# Mean nearest-neighbour distance and band gap of crystals of space group R-3

All values in this table were calculated with HSE06, using VASP. It covers the mean nearest-neighbour distance and band gap of 8 crystals of space group R-3.

| crystal | mean nearest-neighbour distance (Å) | band gap (eV) |
|---|---|---|
| Te | 2.780 | 1.46 |
| KTaO3 | 2.080 | 6.12 |
| La2MgSiO6 | 1.953 | 5.60 |
| MgSiO3 | 1.808 | 8.20 |
| CdPbO3 | 2.158 | 1.24 |
| CaSnO3 | 2.101 | 4.86 |
| La2AlGaO6 | 2.018 | 5.94 |
| InPF6 | 1.796 | 5.96 |

As a rule, where the mean nearest-neighbour distance was larger, the band gap was smaller. Against the tendency, KTaO3 shows a larger mean nearest-neighbour distance than La2MgSiO6 (2.080 Å vs. 1.953 Å), while its band gap is larger (6.12 eV vs. 5.60 eV).